Calculations with PBE in VASP provide the density and volume per atom of the 10 crystals of space group R3m gathered in the table below. The mean atomic mass is listed alongside the calculated values, although it follows simply from the composition given by the formula.

```
crystal,density (g/cm³),mean atomic mass (u),volume per atom (Å³)
BeTe4,5.6,104,30.60
GeSbTe3,6.3,115,30.26
MgS,2.0,28,23.09
AgCl,5.4,72,21.92
TaSi2,6.7,79,19.53
BiO,10.2,112,18.32
Al2Cu,3.7,39,17.58
Si4N,3.0,25,13.84
Be2P,2.1,16,12.63
Li5B4,1.2,9,11.97
```

Of the crystals listed, BeTe4 has the largest volume per atom, 30.60 Å³, and Li5B4 the smallest, at 11.97 Å³. The mean atomic mass and the volume per atom tend to go together: where the mean atomic mass is higher, the volume per atom is mostly larger as well. A departure from this tendency is seen for BiO and MgS. Of the two, BiO has the higher mean atomic mass, 112 u compared with 28 u, whereas its volume per atom, 18.32 Å³, is smaller than the 23.09 Å³ of MgS.